## Results for crystals of three elements: densities of states near the Fermi level

I computed the densities of states near the Fermi level of 8 crystals of three elements at the HSE03 level with the unnamed code, and the table below summarizes the values. The crystal structures had been relaxed with PBEsol before these calculations. The column with the mean atomic mass is determined by the formula of each crystal rather than by the calculations.

| crystal | structure | mean atomic mass (u) | DOS within 0.2 eV of the Fermi level (states/eV per atom) |
|---|---|---|---|
| Mn3ZnGe2 | P6/mmm | 63 | 0.346 |
| GaCo3Ge2 | P6/mmm | 65 | 0.233 |
| Mn3CdGe2 | P6/mmm | 70 | 0.390 |
| Mn3Ge2Sn | P6/mmm | 71 | 0.453 |
| FeNiPd2 | P4/mmm | 82 | 0.525 |
| Mn3Ge2Pb | P6/mmm | 86 | 0.536 |
| GaRh3Ge2 | P6/mmm | 87 | 0.303 |
| GaIr3Ge2 | P6/mmm | 132 | 0.312 |

The density of states near the Fermi level ranges from 0.233 states/eV per atom for GaCo3Ge2 to 0.536 states/eV per atom for Mn3Ge2Pb. Within this set, the mean atomic mass and the density of states near the Fermi level vary without any evident connection. The density of states near the Fermi level increases monotonically along GaCo3Ge2 0.233 states/eV per atom, GaRh3Ge2 0.303 states/eV per atom, GaIr3Ge2 0.312 states/eV per atom, where only one element changes down a group. I find a mean density of states near the Fermi level of 0.283 states/eV per atom for the 3 crystals that contain gallium, and 0.450 states/eV per atom for the rest.